We calculated Debye temperature, formation energy and elastic constant C33 for 13 crystals of space group R3 with MACE-MPA-0 in MACE, and the results are collected in the table below.

\begin{tabular}{lrrr}
\hline
crystal & elastic Debye temperature (K) & formation energy (eV/atom) & C33 (GPa) \\
\hline
La5YO9 & 288.1 & -3.5962 & 129 \\
CsLiBi2O6 & 297.1 & -1.1570 & 105 \\
InCuGe2O6 & 449.5 & -1.5172 & 163 \\
RbLiBi2O6 & 320.6 & -1.2128 & 111 \\
Lu4Y2O9 & 349.3 & -3.7263 & 197 \\
Sc2TiSbO6 & 448.7 & -2.8753 & 179 \\
Ti3CuAgP6TeO24 & 428.0 & -2.3350 & 135 \\
ZnSnBi2O6 & 195.4 & -1.5165 & 107 \\
Ti3Ag2P6TeO24 & 465.8 & -2.3522 & 132 \\
YAl3O6 & 720.1 & -3.2163 & 294 \\
YAl2Ga5O12 & 587.1 & -2.4449 & 300 \\
LaAl2Ga5O12 & 540.9 & -2.4077 & 292 \\
ScAl2Ga5O12 & 641.5 & -2.4737 & 317 \\
\hline
\end{tabular}

The highest Debye temperature in the table belongs to YAl3O6, at 720.1 K, and the lowest to ZnSnBi2O6, at 195.4 K. Sorting by elastic constant C33 mostly sorts by Debye temperature as well: crystals with a higher elastic constant C33 generally show a higher Debye temperature. Lu4Y2O9 goes against this: its elastic constant C33 is higher than that of Ti3Ag2P6TeO24 (197 GPa against 132 GPa), yet its Debye temperature is lower (349.3 K against 465.8 K). Moving down the group along ScAl2Ga5O12 641.5 K, YAl2Ga5O12 587.1 K, LaAl2Ga5O12 540.9 K, each step gives a smaller value for the Debye temperature. Averaged over the 4 crystals that contain aluminium, the Debye temperature is 622.4 K. The others average 360.3 K.